## Crystals of three elements: band gap and effective hole mass

These 11 crystals of three elements are listed with their band gap and effective hole mass, which we calculated with rev-vdW-DF2 in CP2K 2026.2. The crystal structures were relaxed beforehand with PBEsol, a different method from the one used here. No calculation is needed for the mean atomic mass, since the formula fixes it.

\begin{tabular}{lrrrr}
\hline
crystal & structure & mean atomic mass (u) & band gap (eV) & hole mass (mₑ) \\
\hline
TiSiC2 & P3m1 & 25 & 0.6 & 0.6 \\
Si4SnC5 & P3m1 & 29 & 0.9 & 0.6 \\
GaInO3 & P6\_3/mmc & 47 & 1.5 & 1.6 \\
PbZrO3 & P4mm & 69 & 2.2 & 0.5 \\
HfTiO4 & C2/m & 48 & 2.8 & 1.8 \\
TiZnO3 & R-3 & 32 & 3.0 & 1.4 \\
Mg2GeO4 & spinel & 26 & 3.4 & 0.9 \\
Si2SnO6 & C2 & 30 & 3.5 & 2.9 \\
Si2GeN4 & P2\_1/m & 26 & 3.7 & 1.1 \\
TiSi2O6 & C2 & 22 & 4.3 & 2.7 \\
CsScCl4 & P4\_2/nmc & 53 & 4.6 & 2.0 \\
\hline
\end{tabular}

- The effective hole mass spans from PbZrO3, at 0.5 mₑ, to Si2SnO6, at 2.9 mₑ.
- On the whole, the crystals with a larger band gap are also the ones with a larger effective hole mass.
- Take Mg2GeO4 and GaInO3: the band gap is larger for Mg2GeO4 (3.4 eV against 1.5 eV), but the effective hole mass is smaller (0.9 mₑ against 1.6 mₑ).